# Band gaps for a set of crystals that contain arsenic

The following table contains calculated values of the band gaps for 12 crystals that contain arsenic. The calculations were carried out in SIESTA 5.4.2 with PW91. All calculations were performed on structures previously relaxed with PBE. The values of the mean atomic mass follow directly from the chemical formula and are not calculated results.

```
crystal             band gap (eV)  mean atomic mass (u)
MnFeAs2O6 (R3m)             0.000                  35.7
AlAsO4 (P3_121)             3.612                  27.7
Al3GaInAs5 (R3m)            0.397                  64.0
In2AsP (R3m)                0.000                  83.9
Al2AsP (R3m)                1.431                  40.0
Al2SbAs (R3m)               0.473                  62.7
Hf3As2S3 (P-62m)            0.000                  97.7
CdSnBiAs (R3m)              0.000                 128.8
AlAsO3 (R3m)                3.726                  30.0
BaCaYAsO6 (F-43m)           3.222                  43.7
InAs (zinc blende)          0.000                  94.9
Al2BAs3 (P3m1)              0.419                  48.3
```

- For most entries, a larger band gap is accompanied by a lower mean atomic mass.
- This does not hold for Al2SbAs and MnFeAs2O6. The band gap of Al2SbAs is larger (0.473 eV against 0.000 eV), but its mean atomic mass is higher (62.7 u against 35.7 u).
- A mean band gap of 2.640 eV is found for the 4 crystals that contain oxygen, compared with 0.340 eV for the rest.